**Calculated longitudinal speed of sound and effective electron mass of crystals that contain tin**

The data set covers 10 crystals that contain tin. Their longitudinal speed of sound and effective electron mass are computed values, from PBE calculations run in the unnamed plane-wave code. The mean atomic mass is not a calculated result. It follows directly from the chemical formula.

<table>
<tr><th>crystal</th><th>longitudinal speed of sound (km/s)</th><th>electron mass (mₑ)</th><th>mean atomic mass (u)</th></tr>
<tr><td>GeSnF4 (C222_1)</td><td>2.034</td><td>0.84</td><td>44.56</td></tr>
<tr><td>Cs2SnCl6 (Fm-3m)</td><td>2.086</td><td>0.68</td><td>66.36</td></tr>
<tr><td>Ge3SnTe2SeS (Pm)</td><td>2.936</td><td>0.37</td><td>87.85</td></tr>
<tr><td>Sn4Se7S (R3m)</td><td>3.298</td><td>0.35</td><td>88.31</td></tr>
<tr><td>KSn2BiO6 (C2/m)</td><td>4.827</td><td>0.38</td><td>58.15</td></tr>
<tr><td>Zn2SiSnO6 (Cm)</td><td>5.061</td><td>0.29</td><td>37.35</td></tr>
<tr><td>SrSn2PbO6 (P4/mmm)</td><td>5.845</td><td>0.22</td><td>62.82</td></tr>
<tr><td>Ba2SrZr2SnO9 (Cmmm)</td><td>6.579</td><td>0.77</td><td>53.83</td></tr>
<tr><td>Zn4SiGeSn2O12 (R3)</td><td>6.974</td><td>0.21</td><td>39.58</td></tr>
<tr><td>SiGe2SnO8 (Pm)</td><td>7.998</td><td>0.24</td><td>35.00</td></tr>
</table>

Across the set, longitudinal speed of sound ranges from 2.034 km/s for GeSnF4 to 7.998 km/s for SiGe2SnO8. As a rule, though not without exception, a larger effective electron mass is accompanied by a lower longitudinal speed of sound in this set. Ba2SrZr2SnO9 and Sn4Se7S go against this tendency. The effective electron mass of Ba2SrZr2SnO9 is larger (0.77 mₑ compared with 0.35 mₑ), but its longitudinal speed of sound, at 6.579 km/s, is higher than the 3.298 km/s of Sn4Se7S.